Gap between filled and empty levels, outward shift of the neighbours and defect formation energy of selected point defects in crystals that contain arsenic

The table below lists gap between filled and empty levels, outward shift of the neighbours and defect formation energy for 6 point defects in crystals that contain arsenic, calculated with PBEsol in VASP 6.6.1.

```json
[
  {"crystal": "AlIn2As3", "crystal structure": "I-4m2", "defect": "In vacancy, cell of 29 atoms", "gap between filled and empty levels (eV)": 0.00, "mean outward shift of neighbours (Å)": -0.4, "defect formation energy (eV)": 3.354},
  {"crystal": "Al2SbAs", "crystal structure": "R3m", "defect": "As vacancy, cell of 27 atoms", "gap between filled and empty levels (eV)": 0.00, "mean outward shift of neighbours (Å)": -0.4, "defect formation energy (eV)": 3.678},
  {"crystal": "Al5SbAs3P", "crystal structure": "Cm", "defect": "Al vacancy (next to 1 As, 1 P and 2 Sb), cell of 29 atoms", "gap between filled and empty levels (eV)": 0.00, "mean outward shift of neighbours (Å)": -0.3, "defect formation energy (eV)": 2.708},
  {"crystal": "Al4GaAs5", "crystal structure": "I-4", "defect": "Ga-on-Al antisite, cell of 30 atoms", "gap between filled and empty levels (eV)": 1.34, "mean outward shift of neighbours (Å)": 0.0, "defect formation energy (eV)": 0.254},
  {"crystal": "Al2GaAs2P", "crystal structure": "P3m1", "defect": "Al-on-Ga antisite, cell of 24 atoms", "gap between filled and empty levels (eV)": 1.19, "mean outward shift of neighbours (Å)": 0.0, "defect formation energy (eV)": -0.246},
  {"crystal": "Al2AsP", "crystal structure": "R3m", "defect": "P-on-Al antisite (next to 1 As and 3 P), cell of 28 atoms", "gap between filled and empty levels (eV)": 0.31, "mean outward shift of neighbours (Å)": 0.0, "defect formation energy (eV)": 2.812}
]
```

Sorting by outward shift of the neighbours roughly sorts by gap between filled and empty levels as well, with a larger outward shift of the neighbours usually meaning a larger gap between filled and empty levels.

All defects are neutral. Energies refer to atoms exchanged with the pure elements.